Maximum zone-centre phonon frequency without LO shift, volume per atom and minimum optical phonon frequency of crystals that contain aluminium

For 10 crystals that contain aluminium, the maximum zone-centre phonon frequency without LO shift, volume per atom and minimum optical phonon frequency were calculated with PBE in GPAW and are given in the table.

```
crystal             max. phonon at Γ, no LO shift (cm⁻¹)  volume per atom (Å³)  min. optical phonon at Γ (cm⁻¹)
AlAg3 (Cu3Au type)                                   186                17.141                            86.21
ScAlSb2 (R3m)                                        283                32.944                            32.29
AlIn2Sb3 (I-4m2)                                     296                33.906                            39.46
TaAlWMo (F-43m)                                      310                16.242                            99.99
VAl (P4/mmm)                                         324                14.346                           252.25
ScAl3 (Cu3Au type)                                   329                17.304                           231.27
Al4CuRu (I422)                                       355                15.510                           140.43
Al2SbP (R3m)                                         405                25.216                            74.94
AlCo (P2_13)                                         406                12.169                           138.26
AlC (P6_3/mmc)                                       655                11.604                           144.51
```

Where the volume per atom is larger, the minimum optical phonon frequency is mostly lower. Compare ScAl3 with AlCo: volume per atom 17.304 Å³ against 12.169 Å³, minimum optical phonon frequency 231.27 cm⁻¹ against 138.26 cm⁻¹. The volume per atom of ScAl3 is larger, yet its minimum optical phonon frequency is higher. VAl and AlC also break the trend. VAl has the larger volume per atom, 14.346 Å³ against 11.604 Å³, yet its minimum optical phonon frequency is higher than that of AlC, 252.25 cm⁻¹ against 144.51 cm⁻¹.